### Table of density of states near the Fermi level and mean nearest-neighbour distance for elemental crystals

Below are density of states near the Fermi level and mean nearest-neighbour distance for 13 elemental crystals. Every value comes from vdW-DF calculations done in SIESTA.

```
crystal  structure  DOS within 0.2 eV of the Fermi level (states/eV per atom)  mean nearest-neighbour distance (Å)
Ti             fcc                                                      1.782                                 2.93
W              fcc                                                      1.329                                 2.88
Ta             fcc                                                      1.228                                 3.00
Ca             fcc                                                      1.206                                 3.88
Ti             hcp                                                      1.182                                 2.90
Ti          P6/mmm                                                      1.022                                 2.73
Ba             bcc                                                      0.946                                 4.21
Sr             bcc                                                      0.842                                 4.08
Li            R-3m                                                      0.490                                 3.05
W              bcc                                                      0.467                                 2.78
Na             bcc                                                      0.430                                 3.64
Al             fcc                                                      0.421                                 2.89
Be             hcp                                                      0.053                                 2.21
```

Across these crystals, mean nearest-neighbour distance and density of states near the Fermi level do not follow each other in any evident way. Ti (fcc) has the highest density of states near the Fermi level of the set, 1.782 states/eV per atom, while the lowest density of states near the Fermi level is that of Be, 0.053 states/eV per atom.